Table of lattice parameter a and density, crystals of space group P-43m that contain antimony

This table holds calculated lattice parameter a and density for 9 crystals of space group P-43m that contain antimony. The calculations used revTPSS as implemented in VASP 6.6.1. Unlike the other columns, the mean atomic mass follows directly from the formula.

\begin{tabular}{lrrr}
\hline
crystal & a (Å) & mean atomic mass (u) & density (g/cm³) \\
\hline
Cu3SbS4 & 5.41 & 55.1 & 4.618 \\
Al4SbAs3 & 5.81 & 56.8 & 3.847 \\
AlB3Sb4 & 5.50 & 68.3 & 5.452 \\
Nb4Fe4SbAs3 & 5.72 & 78.5 & 8.333 \\
Nb4Fe4Sb3As & 5.85 & 86.3 & 8.597 \\
In4SbAs3 & 6.23 & 100.7 & 5.535 \\
Ga3InSb4 & 6.24 & 101.4 & 5.542 \\
In4Sb3P & 6.40 & 106.9 & 5.431 \\
GaIn3Sb4 & 6.45 & 112.7 & 5.586 \\
\hline
\end{tabular}

- Of all entries, GaIn3Sb4 shows the largest lattice parameter a (6.45 Å) and Cu3SbS4 the smallest lattice parameter a (5.41 Å).
- In most cases, the mean atomic mass is higher where the lattice parameter a is larger.
- One case against the trend: for Al4SbAs3 the lattice parameter a is 5.81 Å and the mean atomic mass is 56.8 u, for AlB3Sb4 the lattice parameter a is 5.50 Å and the mean atomic mass is 68.3 u. The larger lattice parameter a here comes with the lower mean atomic mass.
- Of the listed crystals, 4 contain indium. Their mean lattice parameter a is 6.33 Å, against 5.66 Å for the remainder.
- Al4SbAs3 and Nb4Fe4Sb3As have nearly the same lattice parameter a (5.81 Å and 5.85 Å) but clearly different mean atomic mass (56.8 u and 86.3 u).